Here are mean nearest-neighbour distance, electron affinity and surface energy for 8 films with (001) faces. None of these are measured. They were calculated with PBE in the unnamed plane-wave code.

| crystal | crystal structure | film | mean nearest-neighbour distance (Å) | electron affinity (eV) | surface energy (J/m²) |
|---|---|---|---|---|---|
| RbF(001) | rock salt | 14.4 Å | 2.83 | 0.8 | 0.15 |
| MgTe(001) | rock salt | 17.9 Å | 2.91 | 4.4 | 0.22 |
| CaBr2(001) | rutile | 11.0 Å | 2.84 | 2.2 | 0.31 |
| MnMoO4(001) | P2/c | 7.5 Å | 1.84 | 5.0 | 0.76 |
| AgP2(001) | P2_1/c | 7.2 Å | 2.27 | 5.0 | 0.92 |
| ScN(001) | rock salt | 11.3 Å | 2.20 | 3.5 | 1.17 |
| Mg3Zn2O5(001) | Immm | 15.1 Å | 2.09 | 4.5 | 1.47 |
| GeO2(001) | rutile | 10.2 Å | 1.86 | 6.5 | 1.96 |

The largest electron affinity in the table belongs to GeO2(001). The smallest belongs to RbF(001). Compare electron affinity and surface energy. In most cases, the crystal with the larger electron affinity also has the higher surface energy. MnMoO4(001) and ScN(001) are one exception. The electron affinity of MnMoO4(001) is larger (5.0 eV against 3.5 eV). But its surface energy is lower (0.76 J/m² against 1.17 J/m²).